### Poisson's ratio, transverse speed of sound and longitudinal speed of sound of crystals that contain tungsten

For 16 crystals that contain tungsten the table gives Poisson's ratio, transverse speed of sound and longitudinal speed of sound. The numbers were calculated with PET-OMat-S, run in UPET.

| crystal | structure | Poisson's ratio | transverse speed of sound (km/s) | longitudinal speed of sound (km/s) |
|---|---|---|---|---|
| CoRuWMo | Pmmm | 0.33 | 2.80 | 5.543 |
| Ag6WSiO8 | R3 | 0.39 | 1.34 | 3.129 |
| TaW2Mo | C2/m | 0.33 | 2.49 | 4.916 |
| ZrWSn2Se8 | C2/m | 0.25 | 1.73 | 2.991 |
| TaAl10W | P312 | 0.18 | 4.03 | 6.467 |
| TaAlW5Mo | R3m | 0.34 | 2.41 | 4.847 |
| WSn3O8 | Immm | 0.31 | 3.29 | 6.283 |
| Nb2CrWN2 | P4mm | 0.29 | 3.68 | 6.760 |
| TaNb2W3 | C2/m | 0.37 | 2.12 | 4.616 |
| VWN2 | P3m1 | 0.23 | 4.51 | 7.605 |
| Zn6WTeN8 | Pm | 0.29 | 3.14 | 5.770 |
| Nb5W3 | Cmm2 | 0.39 | 2.01 | 4.742 |
| WMoSi4 | P2 | 0.24 | 4.04 | 6.884 |
| VW2CN2 | Amm2 | 0.25 | 4.01 | 6.987 |
| NaLaW2Se8 | I-4 | 0.36 | 1.27 | 2.741 |
| TaWSi2Ge2 | Amm2 | 0.19 | 3.54 | 5.749 |

- Looking at longitudinal speed of sound, the range runs from 2.741 km/s for NaLaW2Se8 up to 7.605 km/s for VWN2.
- On the whole, the crystals with a higher transverse speed of sound are also the ones with a higher longitudinal speed of sound.
- Take ZrWSn2Se8 and Ag6WSiO8: the transverse speed of sound is higher for ZrWSn2Se8 (1.73 km/s against 1.34 km/s), but the longitudinal speed of sound is lower (2.991 km/s against 3.129 km/s).
- The 4 crystals that contain nitrogen have a mean longitudinal speed of sound of 6.780 km/s. For the others it is 4.909 km/s.